Listed here are 9 crystals of four elements together with their effective electron mass, band gap and effective hole mass, which were obtained from PBEsol calculations in VASP 6.6.1. Structural relaxation had been carried out separately with LDA, prior to the calculations reported here. The mean atomic mass is not a calculated result but follows directly from the chemical formula. It should be kept in mind that such calculations do not tell whether every one of these crystals can be made. Several exist only on paper.

| crystal | structure | electron mass (mₑ) | band gap (eV) | hole mass (mₑ) | mean atomic mass (u) |
|---|---|---|---|---|---|
| YSc2Al2N5 | Imm2 | 0.282 | 0.4 | 0.39 | 30 |
| YSc2Ga2N5 | Imm2 | 0.292 | 0.7 | 0.43 | 39 |
| Zn3Cd2Se2S3 | R3m | 0.121 | 0.8 | 0.37 | 68 |
| Al4GaIn3As8 | Amm2 | 0.073 | 0.9 | 0.14 | 70 |
| AlGaInAs3 | P3m1 | 0.036 | 0.3 | 0.08 | 73 |
| Al3Ga2In3As8 | Pm | 0.056 | 0.7 | 0.12 | 73 |
| AlGa4In3As8 | Pm | 0.026 | 0.3 | 0.06 | 78 |
| Cs2In2Br3F3 | R3m | 0.598 | 2.4 | 1.24 | 79 |
| AlGaAg2Te4 | I-4 | 0.079 | 0.8 | 0.17 | 103 |

- With 1.24 mₑ, Cs2In2Br3F3 shows the largest effective hole mass in the table, while the smallest effective hole mass, 0.06 mₑ, belongs to AlGa4In3As8.
- Without exception, the order of the entries by effective hole mass matches their order by effective electron mass.
- A mean effective hole mass of 0.16 mₑ is found for the 6 entries that contain aluminium, while the remaining entries give 0.68 mₑ.